## Mean nearest-neighbour distance, bulk modulus and Poisson's ratio of crystals that contain nitrogen

Using PET-MAD-S 1.6 as implemented in UPET 0.3.1, we computed the mean nearest-neighbour distance, bulk modulus and Poisson's ratio of 13 crystals that contain nitrogen, and the table shows them side by side.

| crystal | mean nearest-neighbour distance (Å) | bulk modulus (GPa) | Poisson's ratio |
|---|---|---|---|
| YSc2Al3N6 (P2/m) | 2.0526 | 177 | 0.1894 |
| Y2ScAlN4 (P2/m) | 2.2558 | 175 | 0.2377 |
| Sc4GaInN6 (C2/m) | 2.2010 | 203 | 0.2380 |
| HfTi5C3N3 (Cm) | 2.1250 | 259 | 0.2225 |
| Al3InAs2N2 (Pm) | 2.0534 | 95 | 0.2809 |
| Zr2MoN3 (P-3m1) | 2.2370 | 237 | 0.3360 |
| Y4GaN5 (R-3m) | 2.3723 | 158 | 0.2740 |
| Hf2SN2 (P6_3/mmc) | 2.2512 | 169 | 0.3366 |
| Zr2SnN4 (Imma) | 2.1200 | 210 | 0.3151 |
| ScGa2N3 (Cm) | 1.9650 | 166 | 0.3092 |
| Sc2Al3InN6 (C2/m) | 2.1465 | 219 | 0.1978 |
| Ga2BiN3 (Cm) | 1.9939 | 123 | 0.2986 |
| Ta4CN (P31m) | 2.1612 | 254 | 0.2841 |

At the top stands Y4GaN5, whose mean nearest-neighbour distance of 2.3723 Å is the largest in the table. At the other end lies ScGa2N3, at 1.9650 Å. No clear link between mean nearest-neighbour distance and bulk modulus emerges from these rows. Compare Zr2MoN3 and Hf2SN2: nearly equal in mean nearest-neighbour distance (2.2370 Å and 2.2512 Å), they differ clearly in bulk modulus (237 GPa and 169 GPa).